# Calculated net spin moments per atom for crystals that contain rhodium

I calculated the net spin moments per atom of 6 crystals that contain rhodium with WC in GPAW 26.7.0, and the results are in the table below. These values were computed on structures that had already been relaxed with r2SCAN. The mean atomic mass in the table is not a result of the calculations. It follows directly from the formula.

| crystal | structure | net moment per atom (μB) | mean atomic mass (u) |
|---|---|---|---|
| Al4CoPtRh2 | P4/mmm | 0.07 | 70.97 |
| CrRh3 | Cu3Au type | 0.30 | 90.18 |
| Co2NiRhRu | Cm | 0.65 | 76.11 |
| Co3RhRu | Cm | 0.81 | 76.16 |
| MnRhAs | P-62m | 1.10 | 77.59 |
| MnRhSb | half-Heusler | 1.12 | 93.20 |

As a rule, a higher mean atomic mass goes with a larger net spin moment per atom in this table, with some exceptions. Compare CrRh3 and Co3RhRu: the mean atomic mass is higher for CrRh3 (90.18 u, against 76.16 u), but the net spin moment per atom is smaller (0.30 μB, against 0.81 μB). MnRhSb has the largest net spin moment per atom in the table, 1.12 μB, and Al4CoPtRh2 the smallest, 0.07 μB.